The substitution energy, density of states near the Fermi level and distance to the site's neighbours of 10 point defects in crystals that contain boron are listed in the table below. All values were calculated at the r2SCAN level with the unnamed code.

| crystal | crystal structure | defect | substitution energy (eV) | DOS within 0.4 eV of the Fermi level (states/eV per atom) | mean distance to neighbours (Å) |
|---|---|---|---|---|---|
| CaB3C3 | R3m | Ce-doped, cell of 28 atoms | −1.211 | 0.3 | 2.727 |
| Mo3B2 | P4/mbm | C-doped, cell of 30 atoms | 1.989 | 0.5 | 1.885 |
| ZrB2 | P6/mmm | P-doped, cell of 24 atoms | 2.178 | 0.2 | 1.957 |
| YB6 | Pm-3m | C-doped, cell of 28 atoms | 1.460 | 0.1 | 1.652 |
| HfB2 | P6/mmm | S-doped, cell of 54 atoms | 5.255 | 0.2 | 1.990 |
| V5SiB2 | I4/mcm | Hf-doped, cell of 32 atoms | 1.063 | 0.4 | 2.367 |
| NiB | Cmcm | Co-doped, cell of 24 atoms | −0.152 | 0.3 | 2.114 |
| NbB | Cmcm | P-doped, cell of 28 atoms | 0.734 | 0.3 | 2.064 |
| ThB2C | R-3m | N-doped, cell of 24 atoms | 1.943 | 0.3 | 1.464 |
| NbB2 | P6/mmm | Zr-doped, cell of 24 atoms | −0.900 | 0.3 | 2.471 |

A higher substitution energy is generally accompanied by a smaller distance to the site's neighbours, although the trend is not strict. A deviation is observed for S-doped HfB2 compared with C-doped YB6. Its substitution energy is higher (5.255 eV against 1.460 eV), but its distance to the site's neighbours (1.990 Å) is larger than that of C-doped YB6 (1.652 Å). The substitution energy ranges from −1.211 eV for Ce-doped CaB3C3 to 5.255 eV for S-doped HfB2.

The defects are considered in the neutral state, with energies given for exchange of atoms with the pure elements.